This table holds calculated surface energy and mean nearest-neighbour distance for 10 films that contain calcium. The method is PBE, and the program is SIESTA.

```
crystal           crystal structure    film  surface energy (J/m²)  mean nearest-neighbour distance (Å)
CaSc2CO2(100)                I4/mmm   5.9 Å                  1.308                                2.164
Ca2N(11-20)                    R-3m   3.6 Å                  0.799                                2.201
CaF2(111)                  fluorite  15.6 Å                  0.486                                2.380
CaAlSi(11-20)                 P-6m2  16.8 Å                  0.992                                2.704
Ca2P(11-20)                    R-3m   6.2 Å                  0.721                                2.753
CaSi(001)                      Cmcm   9.7 Å                  0.830                                2.764
CaS(001)                  rock salt   8.5 Å                  0.477                                2.826
SrCaPBr(110)                 P4/mmm   6.1 Å                  0.340                                2.973
CaMg2Bi2(11-20)               P-3m1   7.1 Å                  0.601                                2.999
CsRb4Ca2As3(100)             I4/mmm   8.2 Å                  0.366                                3.296
```

Crystals with a larger mean nearest-neighbour distance mostly have a lower surface energy. CaSi(001) and CaF2(111) break the pattern. The mean nearest-neighbour distance of CaSi(001) is larger (2.764 Å against 2.380 Å), but its surface energy is higher (0.830 J/m² against 0.486 J/m²). The tendency also fails for CaAlSi(11-20) and Ca2N(11-20). Although the mean nearest-neighbour distance of CaAlSi(11-20) is larger (2.704 Å against 2.201 Å), its surface energy is higher (0.992 J/m² against 0.799 J/m²). Surface energy ranges from 0.340 J/m² for SrCaPBr(110) to 1.308 J/m² for CaSc2CO2(100).